# Crystals that contain tin compared by effective electron mass, mean nearest-neighbour distance and effective hole mass

The effective electron mass, mean nearest-neighbour distance and effective hole mass shown here were calculated for 8 crystals that contain tin with VASP 6.6.1 at the MS2 level.

```json
[
  {"crystal": "SiSn3O8", "structure": "P3m1", "electron mass (mₑ)": 0.4, "mean nearest-neighbour distance (Å)": 1.78, "hole mass (mₑ)": 3.08},
  {"crystal": "Sn3As4", "structure": "P-43m", "electron mass (mₑ)": 0.2, "mean nearest-neighbour distance (Å)": 2.64, "hole mass (mₑ)": 0.37},
  {"crystal": "SnS2", "structure": "I-42d", "electron mass (mₑ)": 0.4, "mean nearest-neighbour distance (Å)": 2.41, "hole mass (mₑ)": 0.75},
  {"crystal": "TiSnO3", "structure": "Amm2", "electron mass (mₑ)": 0.9, "mean nearest-neighbour distance (Å)": 1.94, "hole mass (mₑ)": 0.43},
  {"crystal": "SnO2", "structure": "rutile", "electron mass (mₑ)": 0.2, "mean nearest-neighbour distance (Å)": 2.06, "hole mass (mₑ)": 1.41},
  {"crystal": "SnC", "structure": "zinc blende", "electron mass (mₑ)": 0.1, "mean nearest-neighbour distance (Å)": 2.18, "hole mass (mₑ)": 0.15},
  {"crystal": "Si3SnO8", "structure": "P3m1", "electron mass (mₑ)": 0.8, "mean nearest-neighbour distance (Å)": 1.63, "hole mass (mₑ)": 2.17},
  {"crystal": "TiSnPb2O6", "structure": "Fm-3m", "electron mass (mₑ)": 0.3, "mean nearest-neighbour distance (Å)": 2.14, "hole mass (mₑ)": 0.52}
]
```

No crystal in the table exceeds the effective hole mass of SiSn3O8, 3.08 mₑ, and none falls below that of SnC, 0.15 mₑ. Mean nearest-neighbour distance and effective hole mass mostly change in opposite directions, with larger mean nearest-neighbour distances going along with smaller effective hole masses.

SnS2 and TiSnO3 go against this. SnS2 has the larger mean nearest-neighbour distance (2.41 Å against 1.94 Å), yet its effective hole mass, 0.75 mₑ, is larger than that of TiSnO3, 0.43 mₑ. The 5 crystals that contain oxygen have a mean effective hole mass of 1.52 mₑ, the others one of 0.42 mₑ.